Using GPAW 26.7.0 with r2SCAN, we calculated the surface energy and minimum direct gap of 6 films with (001) faces that contain tellurium. The table summarises these values.

```json
[
  {"crystal": "BaTeO3(001)", "crystal structure": "P2_1/m", "film": "20.3 Å", "surface energy (J/m²)": 0.212, "minimum direct gap (eV)": 3.13},
  {"crystal": "KNaTe(001)", "crystal structure": "Pnma", "film": "4.6 Å", "surface energy (J/m²)": 0.260, "minimum direct gap (eV)": 2.33},
  {"crystal": "AuTeI(001)", "crystal structure": "P2_1/c", "film": "10.7 Å", "surface energy (J/m²)": 0.180, "minimum direct gap (eV)": 1.30},
  {"crystal": "Pb3TeSe2(001)", "crystal structure": "Immm", "film": "13.2 Å", "surface energy (J/m²)": 0.330, "minimum direct gap (eV)": 1.22},
  {"crystal": "Pb4TeSe2S(001)", "crystal structure": "C2/m", "film": "21.3 Å", "surface energy (J/m²)": 0.403, "minimum direct gap (eV)": 0.97},
  {"crystal": "RuTe2(001)", "crystal structure": "Pa-3", "film": "6.4 Å", "surface energy (J/m²)": 0.845, "minimum direct gap (eV)": 0.59}
]
```

For the minimum direct gap, the two extremes are BaTeO3(001), at 3.13 eV, and RuTe2(001), at 0.59 eV. Crystals with a larger minimum direct gap mostly have a lower surface energy, although this is a tendency rather than a strict rule. An exception appears with BaTeO3(001) and AuTeI(001). The surface energy of BaTeO3(001) is higher (0.212 J/m², against 0.180 J/m² for AuTeI(001)), even though BaTeO3(001) has the larger minimum direct gap (3.13 eV, against 1.30 eV).